Crystals of four elements and their Young's modulus and bulk modulus

The table that follows gathers 7 crystals of four elements together with their Young's modulus and bulk modulus. The values are not measured but calculated, with rVV10 as implemented in the unnamed code.

```
crystal,structure,Young's modulus (GPa),bulk modulus (GPa)
ZrTiSe5S,Pm,51.36,37.0
ZnCdC2N4,P-3m1,62.44,99.6
La2MnCdO6,R-3,97.59,136.9
TiSn2Se2S4,C2/m,47.92,36.5
ThCa2HfBr12,Pmm2,30.80,26.7
In2GeBi2Te7,P-3m1,36.57,34.3
BiSb3Se4S2,Pm,54.77,36.4
```

There is a tendency, though not a strict one, for the bulk modulus to increase with the Young's modulus. Consider BiSb3Se4S2 and ZrTiSe5S. The Young's modulus is 54.77 GPa for BiSb3Se4S2 and 51.36 GPa for ZrTiSe5S, so BiSb3Se4S2 has the higher Young's modulus. Its bulk modulus, however, is lower: 36.4 GPa, as against 37.0 GPa.

Calculations of this kind do not show whether all of these crystals can be made, and some of them exist only on paper.